# Table of band gaps: crystals that contain sulfur

This table holds calculated band gaps for 10 crystals that contain sulfur. The method was HSE06, and the program was Quantum ESPRESSO. Before these calculations, all structures had been relaxed with r2SCAN. The mean atomic mass is not a calculated result but follows from the formula.

\begin{tabular}{lrrr}
\hline
crystal & structure & band gap (eV) & mean atomic mass (u) \\
\hline
CsCuS2 & Cmcm & 1.70 & 65.14 \\
MgZnHgS3 & P3m1 & 1.76 & 64.41 \\
CdZnS2 & P-4m2 & 2.37 & 60.48 \\
Sr2S3 & I4\_1md & 2.37 & 54.28 \\
SrS2 & I4/mmm & 2.63 & 50.58 \\
Zn3CdS4 & P-43m & 2.79 & 54.60 \\
Ca2AlAgS4 & I-42m & 3.00 & 42.91 \\
NaLiY2S4 & C2/m & 3.13 & 42.00 \\
ZnS & zinc blende & 3.23 & 48.72 \\
CaMgAlAgS4 & I-4 & 3.24 & 40.93 \\
\hline
\end{tabular}

- Broadly, band gap falls as mean atomic mass rises.
- The tendency fails for Zn3CdS4 and Sr2S3: mean atomic mass 54.60 u against 54.28 u, band gap 2.79 eV against 2.37 eV. The crystal with the higher mean atomic mass, Zn3CdS4, has the larger band gap.
- Band gap ranges from 1.70 eV for CsCuS2 to 3.24 eV for CaMgAlAgS4.